Below are the band gaps of 13 crystals that contain germanium. They were calculated with SCAN. The program was VASP 6.6.1. The geometries come from an earlier relaxation with r2SCAN, a separate method. Unlike the other columns, the mean atomic mass does not come from the calculations. It is read off the formula.

\begin{tabular}{lrrr}
\hline
crystal & structure & mean atomic mass (u) & band gap (eV) \\
\hline
HgGeH2O4 & Pmc2\_1 & 42.4 & 0.72 \\
GeSnO4 & P-42\_1m & 42.6 & 1.66 \\
MgCdGe2P4 & I-4 & 50.7 & 1.68 \\
WGeO4 & R-3m & 53.4 & 2.50 \\
Cr3Ge & P6\_3/mmc & 57.2 & 0.00 \\
Hf3GeO8 & Cmmm & 61.3 & 1.83 \\
ZnGeAs2 & I-42d & 72.0 & 0.42 \\
Ge2As2Te4S & Cm & 93.1 & 0.24 \\
InPd2Ge & C222 & 100.1 & 0.00 \\
Pt8Si7Ge & Pm & 114.4 & 0.00 \\
SrAu2Ge2 & I4/mmm & 125.4 & 0.00 \\
Ga2Pt6Ge & P-6 & 153.6 & 0.00 \\
Pt2Ge & P6\_3/mmc & 154.3 & 0.00 \\
\hline
\end{tabular}

Where the band gap is larger, the mean atomic mass is usually lower. WGeO4 and HgGeH2O4 form an exception. WGeO4 has the larger band gap of the two, with 2.50 eV against 0.72 eV. Its mean atomic mass, however, is higher, with 53.4 u against 42.4 u. The mean band gap is 1.68 eV for the 4 crystals that contain oxygen. It is 0.26 eV for all other crystals.